Below you will find 15 point defects in crystals that contain sulfur, together with their maximum gap near the Fermi level and defect formation energy. These numbers were calculated using VASP 6.6.1 and rVV10.

```
crystal     crystal structure                                                                         defect  max. gap near the Fermi level (eV)  defect formation energy (eV)
CdPbSeS                   R3m                                               O interstitial, cell of 29 atoms                                1.02                         −0.71
Mo2TeSeS2                P3m1                                             S-on-Se antisite, cell of 24 atoms                                0.27                         −0.56
Ge3SnSe2S2                 Pm                                                   Sn vacancy, cell of 31 atoms                                0.77                          2.07
GeBiSbS4                  R3m                                            Ge-on-Bi antisite, cell of 28 atoms                                0.35                          0.17
Ge4SnTe4S                  Cm                                     Ge vacancy (site 3 of 4), cell of 29 atoms                                0.84                          1.02
GeS2                     Ibam    S-on-Ge antisite, −2.4% biaxial strain in the (001) plane, cell of 36 atoms                                1.11                          3.42
WMoSe2S2                 P3m1  Se-on-Mo antisite, −1.5% biaxial strain in the (0001) plane, cell of 24 atoms                                0.23                          5.90
SnS                      Pnma                                              Li interstitial, cell of 33 atoms                                0.87                         −0.32
Zr2Hf3SeS9                 Cm                            Hf vacancy (next to 4 S and 2 Se), cell of 29 atoms                                1.01                          7.02
MoTeS                      Cm                                      S vacancy (site 2 of 3), cell of 26 atoms                                0.36                          2.96
Zr3TiSe3S5               P3m1                              Ti-on-Zr antisite (site 3 of 3), cell of 36 atoms                                0.24                          0.80
Bi2Sb2Te5S                 Cm                                              Sb interstitial, cell of 31 atoms                                0.34                          2.39
WMoTe3S                  P3m1                                              Cu interstitial, cell of 25 atoms                                0.23                          1.30
Ge4Te2SeS                  Pm                                            Te-on-Se antisite, cell of 32 atoms                                0.62                          0.35
WMo3S8                  P-6m2                               W-on-Mo antisite (site 1 of 2), cell of 48 atoms                                0.82                          0.19
```

For these crystals, the maximum gap near the Fermi level and the defect formation energy do not appear to be related in any clear way. Splitting the table in two is useful here: the 5 crystals that contain molybdenum average 0.38 eV in maximum gap near the Fermi level, and the others average 0.72 eV. We treat the defects as neutral, and the energies assume that atoms are exchanged with the pure elements.